# Table of Poisson's ratio, shear modulus, elastic constant C44 and mean nearest-neighbour distance for crystals of space group Pm-3n that contain germanium

This table holds calculated values for 9 crystals of space group Pm-3n that contain germanium. It gives their Poisson's ratio, shear modulus, elastic constant C44 and mean nearest-neighbour distance. PET-OMat-S in UPET was used.

| crystal | Poisson's ratio | shear modulus (GPa) | C44 (GPa) | mean nearest-neighbour distance (Å) |
|---|---|---|---|---|
| NbGe3 | 0.35 | 38.66 | 23.38 | 2.6587 |
| Ti3Ge | 0.32 | 46.70 | 40.51 | 2.5972 |
| MoGe3 | 0.28 | 60.52 | 49.54 | 2.6015 |
| Mn3Ge | 0.27 | 86.08 | 87.68 | 2.3386 |
| Hf3Ge | 0.32 | 44.16 | 33.29 | 2.7994 |
| Nb3Ge | 0.33 | 62.75 | 57.56 | 2.6621 |
| Mo3Ge | 0.29 | 112.69 | 108.53 | 2.5506 |
| Ta3Ge | 0.34 | 66.89 | 64.66 | 2.6677 |
| TiGe3 | 0.43 | 14.08 | 3.68 | 2.6547 |

The largest value of the elastic constant C44 is 108.53 GPa, for Mo3Ge. The smallest is 3.68 GPa, for TiGe3. If the crystals are sorted by the elastic constant C44, they are also sorted by the shear modulus. This holds for all of them.